For 12 crystals of three elements, the table gives the minimum optical phonon frequency, elastic constant C44 and density obtained from PET-OMat-S calculations in UPET.

<table>
<tr><th>crystal</th><th>structure</th><th>min. optical phonon at Γ (cm⁻¹)</th><th>C44 (GPa)</th><th>density (g/cm³)</th></tr>
<tr><td>MnFeNi2</td><td>P4mm</td><td>138.1</td><td>117</td><td>8.55</td></tr>
<tr><td>TaVRh2</td><td>P4/mmm</td><td>106.1</td><td>114</td><td>12.28</td></tr>
<tr><td>AlNiCu</td><td>I4mm</td><td>194.4</td><td>103</td><td>6.85</td></tr>
<tr><td>Al2CuRh</td><td>P4mm</td><td>135.2</td><td>85</td><td>6.54</td></tr>
<tr><td>IrMoSi</td><td>half-Heusler</td><td>234.8</td><td>81</td><td>10.47</td></tr>
<tr><td>PdPtSi</td><td>P-62m</td><td>42.6</td><td>76</td><td>12.36</td></tr>
<tr><td>Co4RuSi10</td><td>R-3m</td><td>71.5</td><td>71</td><td>5.14</td></tr>
<tr><td>ZnGeN2</td><td>R3m</td><td>122.2</td><td>69</td><td>5.77</td></tr>
<tr><td>Mn3Fe5Pt2</td><td>R-3m</td><td>80.1</td><td>40</td><td>11.34</td></tr>
<tr><td>Al4CoRh</td><td>R-3m</td><td>87.2</td><td>32</td><td>4.67</td></tr>
<tr><td>Y3Si2I</td><td>P-3m1</td><td>55.7</td><td>30</td><td>4.50</td></tr>
<tr><td>TiCdN2</td><td>R-3m</td><td>-221.4</td><td>25</td><td>6.75</td></tr>
</table>

In general, a higher elastic constant C44 goes with a higher minimum optical phonon frequency in this table. Compare PdPtSi and Al4CoRh. Although the elastic constant C44 of PdPtSi is higher (76 GPa against 32 GPa), its minimum optical phonon frequency (42.6 cm⁻¹) is lower than the 87.2 cm⁻¹ of Al4CoRh. Also at odds with the tendency are TaVRh2 and IrMoSi. With 114 GPa against 81 GPa, TaVRh2 has the higher elastic constant C44, while its minimum optical phonon frequency is lower (106.1 cm⁻¹ compared with 234.8 cm⁻¹ for IrMoSi). The elastic constant C44 ranges from 25 GPa for TiCdN2 to 117 GPa for MnFeNi2.

As is customary, imaginary phonon frequencies are listed in this table as negative numbers. Any such value indicates that the structure is unstable in this form.